Point defects in crystals that contain copper compared by defect formation energy and density of states near the Fermi level

Using GPAW 26.7.0 at the PBEsol level, we computed the defect formation energy and density of states near the Fermi level of 9 point defects in crystals that contain copper. The table collects these results.

| crystal | crystal structure | defect | defect formation energy (eV) | DOS within 0.4 eV of the Fermi level (states/eV per atom) |
|---|---|---|---|---|
| CuAuSn | I4/mmm | Au-on-Cu antisite, cell of 30 atoms | 0.157 | 0.29 |
| Al3Cu2Ag | P2/m | Ag vacancy, cell of 35 atoms | 0.709 | 0.33 |
| MgCuBi | half-Heusler | Mg vacancy, cell of 23 atoms | 0.839 | 0.22 |
| TaAl10Cu | R-3 | C interstitial, cell of 37 atoms | 0.995 | 0.41 |
| Ba2LaTlCu2O7 | Pmm2 | Cu vacancy, cell of 25 atoms | 1.650 | 0.31 |
| ZrCu5 | F-43m | Cu vacancy (16-fold site), cell of 23 atoms | 1.769 | 0.49 |
| Al6CuPt | P4/mmm | Al-on-Pt antisite, cell of 32 atoms | 1.946 | 0.32 |
| Hf2Cu | I4/mmm | Hf-on-Cu antisite, −1% biaxial strain in the (001) plane, cell of 27 atoms | 2.690 | 0.78 |
| NiCuSi | half-Heusler | Si vacancy, cell of 23 atoms | 3.204 | 0.54 |

Compare the density of states near the Fermi level with the defect formation energy: where one is higher, the other is usually higher too. A counterexample is found in the Ag vacancy in Al3Cu2Ag and the Cu vacancy in Ba2LaTlCu2O7: 0.33 states/eV per atom against 0.31 states/eV per atom in density of states near the Fermi level, so the Ag vacancy in Al3Cu2Ag has the higher density of states near the Fermi level, but 0.709 eV against 1.650 eV in defect formation energy, so its defect formation energy is lower. No crystal in the table exceeds the Hf-on-Cu antisite in Hf2Cu in density of states near the Fermi level (0.78 states/eV per atom), and none falls below the Mg vacancy in MgCuBi (0.22 states/eV per atom). These are neutral defects. The energies assume that atoms are exchanged with the pure elements.